**Crystals of space group R3m: density, mean nearest-neighbour distance and formation energy**

We calculate the density, mean nearest-neighbour distance and formation energy of 12 crystals of space group R3m with PET-OMAD-S in UPET, and the following table reports the results. Unlike the other columns, the mean atomic mass requires no calculation, since the formula determines it.

| crystal | density (g/cm³) | mean nearest-neighbour distance (Å) | formation energy (eV/atom) | mean atomic mass (u) |
|---|---|---|---|---|
| BiP | 8.000 | 2.74 | 0.063 | 119.98 |
| CdHgTeSe | 6.875 | 2.69 | -0.312 | 129.89 |
| Nb2Cd3Sb3P | 6.497 | 2.53 | 0.134 | 102.14 |
| In2B3As4N | 5.970 | 2.14 | 0.183 | 57.58 |
| Y2ScGaN4 | 5.911 | 2.29 | -1.432 | 43.56 |
| Ga8Bi2SbP5 | 5.504 | 2.41 | -0.164 | 78.27 |
| SiGe6Sn3 | 5.252 | 2.51 | 0.062 | 82.00 |
| In4SbP3 | 5.094 | 2.57 | -0.134 | 84.25 |
| Al2Ga3AsN4 | 4.967 | 1.98 | -0.674 | 39.41 |
| CaZrPN | 4.468 | 2.44 | -1.377 | 44.07 |
| NbSi6Ge2C5 | 4.154 | 2.03 | 0.120 | 33.34 |
| Al2In3P5 | 3.938 | 2.43 | -0.326 | 55.33 |

As a rule, though not without exception, the crystals with the higher mean atomic mass also show the higher density. Compare In4SbP3 with In2B3As4N. The mean atomic mass of In4SbP3 is higher (84.25 u against 57.58 u), while its density is lower (5.094 g/cm³ against 5.970 g/cm³). In4SbP3 is less dense than In2B3As4N even though its atoms are heavier. The reason lies in the room they take up: the volume per atom is 27.464 Å³ for In4SbP3 against 16.014 Å³ for In2B3As4N, and density is mean atomic mass divided by volume per atom. The density spans a range from 3.938 g/cm³ for Al2In3P5 to 8.000 g/cm³ for BiP.